### Crystals of space group P4/nmm: band gaps

For this exercise I calculated the band gaps of 8 crystals of space group P4/nmm with AM05, running Quantum ESPRESSO, and collected the results in the table below. I took crystal structures that had already been relaxed with r2SCAN. I did not calculate the mean atomic mass. It comes directly from the chemical formula.

<table>
<tr><th>crystal</th><th>band gap (eV)</th><th>mean atomic mass (u)</th></tr>
<tr><td>WMoSi4</td><td>0.00</td><td>65</td></tr>
<tr><td>TaAu</td><td>0.00</td><td>189</td></tr>
<tr><td>ZrAu</td><td>0.00</td><td>144</td></tr>
<tr><td>LaCuSeO</td><td>1.46</td><td>74</td></tr>
<tr><td>PbClF</td><td>3.37</td><td>87</td></tr>
<tr><td>BaClF</td><td>5.39</td><td>64</td></tr>
<tr><td>CaClF</td><td>5.61</td><td>32</td></tr>
<tr><td>SrClF</td><td>5.85</td><td>47</td></tr>
</table>

On the whole, mean atomic mass falls as band gap rises in this table, though not in every case. Among the exceptions I count PbClF and WMoSi4. Here the crystal with the larger band gap, PbClF (3.37 eV against 0.00 eV), has the higher mean atomic mass (87 u against 65 u).

If I take only the 4 crystals that contain chlorine, the mean band gap is 5.05 eV. Without them it is 0.36 eV. Take the series CaClF 5.61 eV, SrClF 5.85 eV, BaClF 5.39 eV. One element goes down its group step by step, yet the band gap does not change in one direction.